The following distance to the site's neighbours and substitution energy of 17 chlorine-doped crystals that contain sulfur were calculated with UPET 0.3.1 at the PET-OMAD-S level.

| crystal | crystal structure | defect | mean distance to neighbours (Å) | substitution energy (eV) |
|---|---|---|---|---|
| MoCS | Cmc2_1 | Cl-doped, cell of 36 atoms | 2.1339 | 2.26 |
| TiS | WC type | Cl-doped, cell of 54 atoms | 2.4731 | 1.42 |
| Cu2S | I4_1/amd | Cl-doped, +0.75% biaxial strain in the (001) plane, cell of 24 atoms | 2.3631 | 0.90 |
| ZnS | zinc blende | Cl-doped, cell of 32 atoms | 2.5405 | 0.78 |
| LaMo6S8 | R-3 | Cl-doped, cell of 30 atoms | 2.5497 | 0.54 |
| CuS2 | Pa-3 | Cl-doped, cell of 24 atoms | 2.1191 | 0.51 |
| Ge4Te2SeS | Pm | Cl-doped, cell of 32 atoms | 3.0160 | 0.06 |
| CdS | zinc blende | Cl-doped, cell of 32 atoms | 2.7489 | 0.00 |
| Cd4Te3S | Pmm2 | Cl-doped, cell of 32 atoms | 2.9069 | -0.04 |
| TiTeS | – | Cl-doped, sheet, cell of 36 atoms | 2.5757 | -0.31 |
| TaS2 | – | Cl-doped, sheet, cell of 36 atoms | 2.6477 | -0.36 |
| TaSeS | – | Cl-doped, sheet, cell of 36 atoms | 2.6527 | -0.36 |
| Sn4Pb2Se3S3 | Pm | Cl-doped, cell of 24 atoms | 3.0655 | -0.37 |
| PbS | rock salt | Cl-doped, cell of 32 atoms | 3.0808 | -0.38 |
| Pb2SeS | P4/mmm | Cl-doped, +0.75% biaxial strain in the (001) plane, cell of 32 atoms | 3.1004 | -0.42 |
| TaNbW2S8 | – | Cl-doped, sheet, cell of 36 atoms | 2.4778 | -0.47 |
| Cd2SeS | P4/mmm | Cl-doped, cell of 32 atoms | 2.8967 | -0.82 |

Crystals with a higher substitution energy mostly have a smaller distance to the site's neighbours, though not without exception. Compare Cl-doped Ge4Te2SeS with Cl-doped TaNbW2S8: the substitution energy is 0.06 eV against -0.47 eV, while the distance to the site's neighbours is 3.0160 Å against 2.4778 Å, so the distance to the site's neighbours of Cl-doped Ge4Te2SeS is larger despite its higher substitution energy.